Calculated volume per atom, formation energy and elastic constant C13 for crystals of four elements

The table below lists the volume per atom, formation energy and elastic constant C13 of 19 crystals of four elements, all calculated with PBEsol in GPAW.

\begin{tabular}{lrrrr}
\hline
crystal & structure & volume per atom (Å³) & formation energy (eV/atom) & C13 (GPa) \\
\hline
YScAl2O6 & P4/mmm & 9.74 & -3.09 & 116.40 \\
LaYAl2O6 & P4/mmm & 10.40 & -3.32 & 124.84 \\
ZrCu2WO6 & R-3 & 11.14 & -1.94 & 166.23 \\
TiSnPb2O6 & P4mm & 13.13 & -1.91 & 86.23 \\
TiAlIrRu & P4mm & 13.83 & -0.88 & 159.62 \\
Ba2TiPbO6 & P4mm & 14.26 & -2.47 & 74.40 \\
Ti3Nb3SiGe2 & P-62m & 15.89 & -0.66 & 129.88 \\
ZnCu2SiS4 & I-4 & 17.68 & -0.60 & 75.92 \\
LuZnAgP2 & P3m1 & 18.14 & -0.65 & 61.99 \\
SrAlSiH & P3m1 & 18.47 & -0.47 & 25.37 \\
LiBePS4 & I-4 & 18.84 & -0.75 & 31.39 \\
Sr2H2BrCl & P4mm & 19.86 & -1.58 & 30.34 \\
KMnAuS2 & I-4m2 & 21.69 & -0.52 & 20.48 \\
Zn2HgSeS2 & P3m1 & 22.29 & -0.55 & 45.44 \\
InCuSn2P4 & I-4 & 23.07 & -0.12 & 57.77 \\
Cd2HgSeS2 & P3m1 & 26.04 & -0.47 & 41.70 \\
Mg2InAgSe4 & I-42m & 26.66 & -0.79 & 44.58 \\
In3AgP2Te2 & P-4m2 & 28.83 & -0.20 & 46.20 \\
In3SbAsP & P3m1 & 29.09 & -0.13 & 31.64 \\
\hline
\end{tabular}

A higher elastic constant C13 tends to go with a smaller volume per atom, although not in every case. Comparing In3AgP2Te2 and SrAlSiH shows an exception. The elastic constant C13 is higher for In3AgP2Te2 (46.20 GPa) than for SrAlSiH (25.37 GPa). The volume per atom, however, is larger for In3AgP2Te2 (28.83 Å³) than for SrAlSiH (18.47 Å³). ZrCu2WO6 has the highest elastic constant C13 in the table, at 166.23 GPa, while KMnAuS2 has the lowest elastic constant C13, at 20.48 GPa.